The table below lists the densities of states near the Fermi level of 9 crystals of three elements, calculated with AM05 in VASP. All calculations start from geometries relaxed with PBEsol. The mean atomic mass listed in the table is not a calculated result. It follows directly from the chemical formula.

```
crystal   structure  DOS within 0.2 eV of the Fermi level (states/eV per atom)  mean atomic mass (u)
Mo2AlN     P6_3/mmc                                                      0.791                  58.2
MnCoB2        I-4m2                                                      0.647                  33.9
Cr2AlB2        Cmmm                                                      0.479                  30.5
Ti2WN3        P-3m1                                                      0.467                  53.6
Nb2Ge3C5        R3m                                                      0.358                  46.4
TaWC           P3m1                                                      0.326                 125.6
NiPdGe2      Pmn2_1                                                      0.262                  77.6
Si2GeC         P3m1                                                      0.260                  35.2
Sr2CuO3        Immm                                                      0.117                  47.8
```

No clear relation between the mean atomic mass and the density of states near the Fermi level is apparent in this table.